The following shear modulus and mean nearest-neighbour distance values were obtained from SevenNet 0.13.0 calculations with SevenNet-l3i5. The set comprised 13 crystals that contain gold.

```json
[
  {"crystal": "Cd2AuPtPb2", "structure": "F222", "shear modulus (GPa)": 11, "mean nearest-neighbour distance (Å)": 2.95},
  {"crystal": "CuAu5Sn6", "structure": "P-3m1", "shear modulus (GPa)": 15, "mean nearest-neighbour distance (Å)": 2.81},
  {"crystal": "CaZrAu2Sn2", "structure": "R3m", "shear modulus (GPa)": 20, "mean nearest-neighbour distance (Å)": 2.82},
  {"crystal": "Cu4Au3PdSn4", "structure": "Amm2", "shear modulus (GPa)": 18, "mean nearest-neighbour distance (Å)": 2.69},
  {"crystal": "Sr2CuAuO4", "structure": "C2/m", "shear modulus (GPa)": 31, "mean nearest-neighbour distance (Å)": 2.11},
  {"crystal": "Cu6AuSn", "structure": "P4/mmm", "shear modulus (GPa)": 30, "mean nearest-neighbour distance (Å)": 2.69},
  {"crystal": "Ta6CuAu", "structure": "Pm-3", "shear modulus (GPa)": 49, "mean nearest-neighbour distance (Å)": 2.66},
  {"crystal": "Li2Al3AuO6", "structure": "C2/m", "shear modulus (GPa)": 48, "mean nearest-neighbour distance (Å)": 1.90},
  {"crystal": "Mg2AgAu", "structure": "P4/mmm", "shear modulus (GPa)": 11, "mean nearest-neighbour distance (Å)": 2.88},
  {"crystal": "Cd2AuPtGe2", "structure": "R-3m", "shear modulus (GPa)": 7, "mean nearest-neighbour distance (Å)": 2.71},
  {"crystal": "CuAu3", "structure": "Cu3Au type", "shear modulus (GPa)": 23, "mean nearest-neighbour distance (Å)": 2.87},
  {"crystal": "NiCu2AuSn4", "structure": "P3m1", "shear modulus (GPa)": 20, "mean nearest-neighbour distance (Å)": 2.61},
  {"crystal": "Ca2AuO3", "structure": "C2/m", "shear modulus (GPa)": 38, "mean nearest-neighbour distance (Å)": 2.18}
]
```

The highest shear modulus in the table belonged to Ta6CuAu, at 49 GPa, and the lowest to Cd2AuPtGe2, at 7 GPa. A larger mean nearest-neighbour distance mostly went together with a lower shear modulus. Ta6CuAu and Sr2CuAuO4 went against this trend. Ta6CuAu had the larger mean nearest-neighbour distance of the two (2.66 Å against 2.11 Å), yet its shear modulus was higher: 49 GPa against 31 GPa. Comparing CuAu3 with Cu4Au3PdSn4 gave one more exception. For CuAu3, the mean nearest-neighbour distance was larger (2.87 Å as opposed to 2.69 Å), whereas the shear modulus was higher (23 GPa as opposed to 18 GPa). A mean shear modulus of 39 GPa was found for the 3 crystals that contain oxygen, compared with 20 GPa for the remainder.